In VASP, we ran HSE06 calculations on 9 crystals that contain arsenic. The table holds the resulting band gaps. For the structure relaxation, r2SCAN was used, which is not the method behind the values shown here. The column with the mean atomic mass was not calculated in the simulations but taken from the formula of each crystal.

```
crystal                mean atomic mass (u)  band gap (eV)
InAsS4 (I-4)                          53.00           3.08
Ga3AsP2 (P3m1)                        57.67           2.08
GaAl3As4 (Pm)                         56.29           1.97
B4AsP3 (Amm2)                         26.39           1.84
Ga5As3P2 (R3m)                        63.53           1.80
GaInAsP (Pmc2_1)                      72.61           1.36
Ga3In3Sb2As2P2 (Pmm2)                 84.08           0.60
Zn2Sn2SbAs3 (C2)                      89.34           0.50
ZnCdSnPbAs4 (I-4)                    100.42           0.00
```

As a tendency, a crystal with a higher mean atomic mass has a smaller band gap. Ga3AsP2 and B4AsP3 go against this tendency. The mean atomic mass is 57.67 u for Ga3AsP2 and 26.39 u for B4AsP3, so it is higher for Ga3AsP2, but the band gap of Ga3AsP2 is larger: 2.08 eV compared with 1.84 eV. Of all crystals in the table, InAsS4 has the largest band gap (3.08 eV), and ZnCdSnPbAs4 has the smallest band gap (0.00 eV).